A survey of densities of states near the Fermi level in crystals that contain cobalt

For 12 crystals that contain cobalt, the densities of states near the Fermi level were calculated with PBEsol, using GPAW. The results are collected in the table that follows. Unlike the other columns, the mean atomic mass was not calculated but derived from each formula.

\begin{tabular}{lrrr}
\hline
crystal & structure & DOS within 0.2 eV of the Fermi level (states/eV per atom) & mean atomic mass (u) \\
\hline
FeCoSi4 & R-3m & 0.59 & 37.9 \\
TaCoRuMo & Pmmm & 1.05 & 109.2 \\
Fe2CoNi & I4/mmm & 1.16 & 57.3 \\
CoMo2 & fluorite & 1.30 & 83.6 \\
Al4CoPt3 & R3 & 0.58 & 94.0 \\
BaCo2Ge2 & I4/mmm & 0.39 & 80.1 \\
SrCoSeO & Cmcm & 0.64 & 60.4 \\
Fe2CoNi & Heusler & 1.45 & 57.3 \\
Co2NiPt & Pmmm & 1.10 & 92.9 \\
Al4CoNiRh2 & I4mm & 0.45 & 53.9 \\
CaCo2Ge2 & I4/mmm & 0.45 & 60.6 \\
NbCoSi & P-62m & 0.86 & 60.0 \\
\hline
\end{tabular}

Of all the entries, Fe2CoNi (Heusler) shows the highest density of states near the Fermi level and BaCo2Ge2 the lowest: 1.45 states/eV per atom against 0.39 states/eV per atom. No consistent connection between density of states near the Fermi level and mean atomic mass can be read from these values.